The 6 crystals of space group P3m1 in the table below were treated with WC in FLEUR MaX-R8.1, and their calculated densities of states near the Fermi level are listed. The structures were not relaxed in this step but had already been optimised with PBE+D3(BJ). Mean atomic masses were computed from the chemical formulae and do not depend on the calculations.

```
crystal,DOS within 0.2 eV of the Fermi level (states/eV per atom),mean atomic mass (u)
ReWSeS3,0.406,90.87
TaWSeS3,0.433,89.99
GeSeS,0.222,61.22
Nb2SeS3,0.881,60.16
VMoSeS3,0.429,53.67
TiSeS,0.263,52.97
```

For the crystals in the table, the mean atomic mass and the density of states near the Fermi level appear to be unrelated. The mean atomic mass of GeSeS (61.22 u) is close to that of Nb2SeS3 (60.16 u), whereas their densities of states near the Fermi level differ appreciably (0.222 states/eV per atom and 0.881 states/eV per atom). At 0.881 states/eV per atom, the density of states near the Fermi level of Nb2SeS3 is the highest in the set. The lowest value, 0.222 states/eV per atom, belongs to GeSeS.